The work function, layer spacing and net spin moment per atom of sheets that contain cobalt

Below are calculated work function, layer spacing and net spin moment per atom for 11 sheets that contain cobalt. The calculations used rev-vdW-DF2 and ran in VASP 6.6.1.

```
crystal                          form  work function (eV)  layer spacing (Å)  net moment per atom (μB)
CoNiBr4                      2 layers                6.03              6.090                       0.8
CoH2O2                       3 layers                2.25              4.623                       0.6
FeCoP2S6                     2 layers                5.26              6.276                       0.5
CoNiI4                       2 layers                4.99              6.437                       0.5
CoSnCl6                      2 layers                6.53              5.844                       0.4
CoI2      parallel, I over a deeper I                4.79              6.285                       0.3
CoO2      parallel, O over a deeper O                7.93              4.239                       0.3
CoSb2Te4                     2 layers                4.22             13.440                       0.2
CoBi2Se4                     2 layers                4.80             12.613                       0.1
CoC2S2N2                     2 layers                4.82              5.694                       0.1
CoI2O8                       2 layers                8.10              6.966                       0.1
```

At the top for work function stands CoI2O8, with 8.10 eV. At the bottom stands CoH2O2, with 2.25 eV. Knowing the layer spacing of a crystal in this table tells you little about its work function.